# Maximum atomic spin moment and volume per atom for a set of crystals of four elements

The maximum atomic spin moment and volume per atom given here for 9 crystals of four elements are calculated values (PBE+U, VASP 6.6.1).

| crystal | structure | max. spin moment of an atom (μB) | volume per atom (Å³) |
|---|---|---|---|
| Rb6MnFeO5 | Cm | 4.4 | 24.1 |
| FeNiGe2O6 | C2/c | 3.8 | 11.5 |
| Mn2Sn4Sb2O13 | Imm2 | 3.3 | 13.3 |
| CrAg2O2F | C2/m | 3.0 | 13.7 |
| BaCrB2O6 | R-3 | 2.6 | 12.4 |
| La3MnPbO8 | Cmcm | 2.0 | 16.3 |
| RbGaNiF6 | Imma | 1.8 | 15.4 |
| KYNi6O8 | R-3 | 1.8 | 11.8 |
| Ti2V2Tl2O11 | C2/m | 0.9 | 12.6 |

Sorting the crystals by maximum atomic spin moment does not produce any clear ordering in volume per atom.